# Table of density, volume per atom and density of states near the Fermi level for crystals that contain osmium

Below are 7 crystals that contain osmium. Their density, volume per atom and density of states near the Fermi level come from calculations with PBEsol in SIESTA. The mean atomic mass follows from the formula alone. It is not a result of the calculations.

```
crystal,structure,density (g/cm³),volume per atom (Å³),mean atomic mass (u),DOS within 0.2 eV of the Fermi level (states/eV per atom)
TiOs,CsCl type,13.68,14.453,119.05,0.194
OsTcO6,P4/mmm,6.11,13.053,47.90,0.298
Sr2ZrOsO6,P4/mmm,7.01,13.096,55.27,0.327
OsSe4,C2/m,7.77,21.620,101.22,0.405
LiOsO3,R-3c,8.35,9.754,49.03,0.512
AlOs2Mo,Heusler,14.68,14.239,125.85,0.610
MgOsO3,R-3,8.39,10.392,52.51,0.666
```

- The density is highest for AlOs2Mo, at 14.68 g/cm³. It is lowest for OsTcO6, at 6.11 g/cm³.
- The density and the mean atomic mass tend to rise together. A crystal with a higher density usually has a higher mean atomic mass too.
- An exception is LiOsO3. Its density is higher than that of Sr2ZrOsO6, at 8.35 g/cm³ against 7.01 g/cm³. Its mean atomic mass is lower, though, at 49.03 u against 55.27 u.
- The atoms of Sr2ZrOsO6 are heavier than those of LiOsO3. Still, Sr2ZrOsO6 has the lower density. This is because each atom takes more space, 13.096 Å³ against 9.754 Å³.
- MgOsO3 and OsSe4 do not follow the trend either. The mean atomic mass of MgOsO3 (52.51 u) is lower than the mean atomic mass of OsSe4 (101.22 u). This is even though the density of MgOsO3 (8.39 g/cm³) is higher than that of OsSe4 (7.77 g/cm³).
- OsSe4 has heavier atoms than MgOsO3, but it is less dense. The reason is that its atoms take up more room. The volume per atom is 21.620 Å³ for OsSe4 and 10.392 Å³ for MgOsO3.
- Of the crystals in the table, 4 contain oxygen. On average, their density is 7.46 g/cm³. For the remaining ones it is 12.04 g/cm³.